# Films that contain manganese: net spin moment per atom and density of states near the Fermi level

For 11 films that contain manganese, the table gives the net spin moment per atom and density of states near the Fermi level, as calculated with PBEsol in VASP.

| crystal | crystal structure | film | net moment per atom (μB) | DOS within 0.2 eV of the Fermi level (states/eV per atom) |
|---|---|---|---|---|
| La2MnGa6(111) | – | 10 Å, Ga at the surface | 0.2 | 0.60 |
| MgMn2InGe2(100) | – | 8 Å, In at the surface | 0.8 | 0.62 |
| BaMn2P2(101) | I4/mmm | 7.2 Å | 0.8 | 0.79 |
| SrMn2P2(11-20) | P-3m1 | 7.5 Å | 0.9 | 0.68 |
| CaMn2P2(11-20) | P-3m1 | 5.6 Å | 0.9 | 0.60 |
| BaMn2SbP(101) | – | 7 Å, Sb at the surface | 0.9 | 0.81 |
| MnTe2(001) | Pa-3 | 6.3 Å | 1.0 | 0.57 |
| Mn3Zn2Te5(110) | – | 10 Å, Zn at the surface | 1.3 | 0.49 |
| Mn4Fe9Pd2(001) | – | 13 Å, Pd at the surface | 1.7 | 1.17 |
| MnFe2Ni3(110) | Pmmm | 8.1 Å | 1.8 | 0.93 |
| MnO(001) | rock salt | 17.4 Å | 2.3 | 0.48 |

Range of the density of states near the Fermi level: from 0.48 states/eV per atom for MnO(001) to 1.17 states/eV per atom for Mn4Fe9Pd2(001). There is no clear relation between the density of states near the Fermi level and the net spin moment per atom of these crystals.